The densities of states near the Fermi level of crystals of four elements

Calculated densities of states near the Fermi level are given for 17 crystals of four elements. The calculations were done with TPSS in VASP 6.6.1. A separate method, PBE, was used earlier to relax the structures. The mean atomic mass is not a result of the calculations. It follows from the formula.

| crystal | structure | mean atomic mass (u) | DOS within 0.2 eV of the Fermi level (states/eV per atom) |
|---|---|---|---|
| AlGaCoRu | P4mm | 64.2 | 0.56 |
| NbSnPb2O6 | P4/mmm | 72.2 | 0.33 |
| Cu2GeP2Cl2 | Fmm2 | 47.5 | 0.37 |
| AlInCoRu | P4mm | 75.5 | 0.67 |
| Ni2Pd2SiGe3 | Pm | 72.0 | 0.32 |
| LaYNi2O6 | P4/mmm | 44.1 | 0.23 |
| Hf2Ti2C3N | R3m | 62.8 | 0.18 |
| Nb2Ag2Se3O3 | R3 | 68.6 | 0.52 |
| AlGa2As2N | P3m1 | 55.0 | 0.10 |
| TiNbPb2O6 | P4/mmm | 65.1 | 0.25 |
| Al2In3Sb3N2 | Imm2 | 79.2 | 0.16 |
| GaIn4Sb4As | R3m | 109.1 | 0.04 |
| SnGeSiC | Pmm2 | 57.9 | 0.30 |
| NaInCuS3 | Imm2 | 49.6 | 0.40 |
| KNi2PBr | I4mm | 53.5 | 0.69 |
| ZrHf4CN4 | R3m | 87.3 | 0.31 |
| Ta3WC2N2 | Cm | 97.3 | 0.39 |

The density of states near the Fermi level ranges from 0.04 states/eV per atom for GaIn4Sb4As to 0.69 states/eV per atom for KNi2PBr. No clear tendency links the mean atomic mass to the density of states near the Fermi level in these data.